Crystals that contain iron compared by elastic constant C44, elastic constant C13 and bulk modulus

This table holds elastic constant C44, elastic constant C13 and bulk modulus for 17 crystals that contain iron. The values come from MACE-MPA-0 calculations run in MACE 0.3.16. Whether all of these crystals can be made is not something these calculations tell us, and some are known only on paper.

| crystal | structure | C44 (GPa) | C13 (GPa) | bulk modulus (GPa) |
|---|---|---|---|---|
| Fe6CoPt5 | P4/mmm | 112.68 | 181 | 216.8 |
| Fe3CoNiPt | P4mm | 109.90 | 170 | 183.3 |
| TiFeNiRe | P4mm | 84.88 | 159 | 182.1 |
| FeCo3Cu3W | P-4m2 | 113.19 | 146 | 180.8 |
| Fe9NiPd2 | P4/mmm | 110.41 | 168 | 177.9 |
| InFeCo4NiSb | R-3m | 39.79 | 101 | 176.1 |
| Fe2CoNi2 | I4mm | 119.39 | 151 | 166.4 |
| FePd | R-3m | 54.04 | 92 | 163.6 |
| Mn5Fe3 | I4/mmm | 141.07 | 118 | 154.4 |
| YScFe2O6 | P-3m1 | 89.32 | 115 | 147.3 |
| YFeNi3Cu | P-6m2 | 61.01 | 95 | 143.8 |
| Fe7Ni2 | P-31m | 31.26 | 69 | 131.2 |
| ScFeAu2O4 | P-3m1 | 23.30 | 96 | 130.0 |
| FeNi3S8 | R-3 | 66.14 | 67 | 114.2 |
| BaY2FeO6 | R-3 | 12.26 | 22 | 73.2 |
| MnFe5 | P-3m1 | 54.59 | -27 | 59.9 |
| Fe5CuSe6 | R-3 | 27.72 | 30 | 55.2 |

The highest bulk modulus in the table belongs to Fe6CoPt5, at 216.8 GPa. At the other end is Fe5CuSe6, with 55.2 GPa. In most pairs, the crystal with the higher bulk modulus also has the higher elastic constant C13.

The tendency does not hold for InFeCo4NiSb and Mn5Fe3. The bulk modulus of InFeCo4NiSb is higher, at 176.1 GPa against 154.4 GPa, but its elastic constant C13 is lower: 101 GPa against 118 GPa. For the 5 crystals that contain cobalt, the mean bulk modulus is 184.7 GPa. For all other crystals it is 127.7 GPa.